Crystals that contain tin: mean nearest-neighbour distance and formation energy

Calculations with PBEsol in the unnamed plane-wave code gave the mean nearest-neighbour distance and formation energy of 13 crystals that contain tin, which are listed in the table. The column of mean atomic mass was derived from the chemical formula alone and was not calculated.

| crystal | structure | mean nearest-neighbour distance (Å) | mean atomic mass (u) | formation energy (eV/atom) |
|---|---|---|---|---|
| La3AgAu3Sn4 | Cm | 2.8843 | 145 | -0.755 |
| Sn6BiAs3 | R-3m | 2.9091 | 115 | 0.174 |
| SiSn9 | R3m | 2.7565 | 110 | 0.053 |
| KSnI3 | cubic perovskite | 3.3229 | 108 | -0.996 |
| ZnCuAgSnSe4 | I-4 | 2.4400 | 84 | -0.331 |
| CdCu2SnSe3S | Cm | 2.3720 | 78 | -0.365 |
| CdSnP2 | I-42d | 2.5276 | 73 | -0.095 |
| Mn3Sn | P6_3/mmc | 2.4938 | 71 | 0.114 |
| ZrSnO4 | Pc | 2.0337 | 46 | -2.591 |
| GeSnO4 | C2/m | 1.7876 | 43 | -1.437 |
| TiSnO4 | Pmmm | 1.9874 | 38 | -2.389 |
| Si4GeSnO12 | C2 | 1.6500 | 28 | -2.392 |
| SnC3O8 | C2 | 1.4213 | 24 | -1.101 |

- Of all entries, Sn6BiAs3 had the highest formation energy, at 0.174 eV/atom, and ZrSnO4 the lowest, at -2.591 eV/atom.
- A larger mean nearest-neighbour distance tended to go with a higher formation energy in this table.
- An example that did not follow was KSnI3 against Mn3Sn. The mean nearest-neighbour distance was 3.3229 Å for KSnI3 and 2.4938 Å for Mn3Sn, yet the formation energy of KSnI3 (-0.996 eV/atom) was lower than that of Mn3Sn (0.114 eV/atom).
- Of the crystals in the table, 5 contain oxygen. Their mean formation energy was -1.982 eV/atom, against -0.275 eV/atom for the others.